In this example, 10 crystals of two elements are compared. Their density and volume per atom were calculated with rMS-RPBEl, using VASP 6.6.1. Unlike the other values, the mean atomic mass is not a calculated result. It is taken from the formula.

| crystal | density (g/cm³) | mean atomic mass (u) | volume per atom (Å³) |
|---|---|---|---|
| Ta2N (P-31m) | 15.7 | 125.30 | 13.3 |
| CoMo2 (I4/mcm) | 10.1 | 83.61 | 13.8 |
| Nb2N (P-31m) | 8.2 | 66.61 | 13.4 |
| PbF2 (fluorite) | 7.5 | 81.73 | 18.2 |
| FeN (I4/mmm) | 6.9 | 34.93 | 8.4 |
| HfS2 (Pca2_1) | 6.8 | 80.87 | 19.9 |
| InTe (Pnnm) | 6.7 | 121.21 | 30.0 |
| InAs (wurtzite) | 5.4 | 94.87 | 29.2 |
| SnS2 (Pbcn) | 4.4 | 60.94 | 23.0 |
| ZrS2 (Pca2_1) | 4.2 | 51.78 | 20.5 |

For Ta2N, the density is highest in the table, at 15.7 g/cm³. For ZrS2, it is lowest, at 4.2 g/cm³. A larger volume per atom mostly goes with a lower density in this table, but not in every case. Not all crystals follow the trend, as CoMo2 and FeN show. The volume per atom is larger for CoMo2 (13.8 Å³ versus 8.4 Å³), but the density of CoMo2, 10.1 g/cm³, is higher than that of FeN, 6.9 g/cm³. Density is mean atomic mass divided by volume per atom. CoMo2 has the larger volume per atom, but its mean atomic mass of 83.61 u exceeds the 34.93 u of FeN, and this makes CoMo2 the denser crystal. A further exception is found for InTe and ZrS2. The larger volume per atom is held by InTe (30.0 Å³ against 20.5 Å³), yet its density is higher: 6.7 g/cm³ compared with 4.2 g/cm³ for ZrS2. The higher density of InTe may seem surprising, since its volume per atom is larger than that of ZrS2. The reason is that its atoms are heavier on average, 121.21 u against 51.78 u. When the mean density is taken separately, 10.3 g/cm³ is obtained for the 3 crystals that contain nitrogen and 6.4 g/cm³ for the others.